I ran PBEsol calculations in VASP for 15 lead-doped crystals that contain phosphorus. The table gives the resulting maximum gap near the Fermi level and distance to the site's neighbours for each of them.

```
crystal      crystal structure                                                                defect  max. gap near the Fermi level (eV)  mean distance to neighbours (Å)
CdSiP2                   I-42d                                            Pb-doped, cell of 40 atoms                               0.605                           2.7791
AlInAsP                    R3m                                            Pb-doped, cell of 28 atoms                               0.677                           2.7538
Al6As5P                   P3m1                                            Pb-doped, cell of 36 atoms                               0.739                           2.7497
GaInAsP                    R3m                                            Pb-doped, cell of 28 atoms                               0.450                           2.7492
Al3Ga3As4P2               P3m1                                            Pb-doped, cell of 36 atoms                               0.343                           2.7117
GaIn3P4                   Pmm2   Pb-doped, +1.5% biaxial strain in the (001) plane, cell of 32 atoms                               0.315                           2.6953
Ga2In5P7                  Imm2                                            Pb-doped, cell of 28 atoms                               0.304                           2.6904
Al3InSbP3                 Pmm2                                            Pb-doped, cell of 32 atoms                               0.225                           2.6881
Al4Ga2AsP5                  Cm                                            Pb-doped, cell of 36 atoms                               0.933                           2.6692
AlGa4AsP4                  R3m                                            Pb-doped, cell of 30 atoms                               0.655                           2.6613
GaIn2P3                   P3m1                                            Pb-doped, cell of 24 atoms                               0.262                           2.6547
AlGa2P3                   P3m1                                            Pb-doped, cell of 36 atoms                               0.850                           2.6513
Al2InP3                   P3m1  Pb-doped, −2.4% biaxial strain in the (0001) plane, cell of 24 atoms                               0.322                           2.6213
BeCdGe2P4                  I-4                                            Pb-doped, cell of 40 atoms                               0.738                           2.5960
Li3PO4                   P-43n                                            Pb-doped, cell of 32 atoms                               3.211                           2.5189
```

The distance to the site's neighbours ranges from 2.5189 Å for Pb-doped Li3PO4 up to 2.7791 Å for Pb-doped CdSiP2. I find no clear connection between distance to the site's neighbours and maximum gap near the Fermi level among these crystals. If I take only the 6 crystals that contain arsenic, the mean distance to the site's neighbours is 2.7158 Å. Without them it is 2.6550 Å.